Table of surface energy and mean nearest-neighbour distance for films with (11-20) faces

This table covers 10 films with (11-20) faces. For each crystal it gives surface energy and mean nearest-neighbour distance. The values come from EAM calculations run in LAMMPS.

| crystal | crystal structure | film | surface energy (J/m²) | mean nearest-neighbour distance (Å) |
|---|---|---|---|---|
| Zr(11-20) | hcp | 9.6 Å | 1.68 | 3.10 |
| Al(11-20) | hcp | 15.8 Å | 0.98 | 2.80 |
| AgAu(11-20) | R-3m | 8.6 Å | 1.13 | 2.75 |
| AuPd(11-20) | R-3m | 5.7 Å | 1.42 | 2.68 |
| TiCu(11-20) | WC type | 4.1 Å | 1.70 | 2.65 |
| CuAg(11-20) | P3m1 | 8.2 Å | 1.07 | 2.55 |
| Cu(11-20) | hcp | 7.7 Å | 2.09 | 2.52 |
| NiCu(11-20) | R-3m | 5.0 Å | 2.81 | 2.49 |
| FeCoNi(11-20) | P3m1 | 5.0 Å | 2.03 | 2.45 |
| FeNi(11-20) | WC type | 7.4 Å | 1.82 | 2.43 |

Of all crystals in the table, Zr(11-20) has the largest mean nearest-neighbour distance, with 3.10 Å. FeNi(11-20) has the smallest, with 2.43 Å. Sorting by mean nearest-neighbour distance gives a rough picture of the surface energy. Crystals with a larger mean nearest-neighbour distance mostly have a lower surface energy. The tendency does not hold for every pair. For Zr(11-20), the mean nearest-neighbour distance is larger than for CuAg(11-20) (3.10 Å and 2.55 Å), but the surface energy is higher (1.68 J/m² and 1.07 J/m²). Another exception is Cu(11-20) compared with FeNi(11-20). Cu(11-20) has the larger mean nearest-neighbour distance, at 2.52 Å against 2.43 Å. Its surface energy is nonetheless higher, at 2.09 J/m² against 1.82 J/m².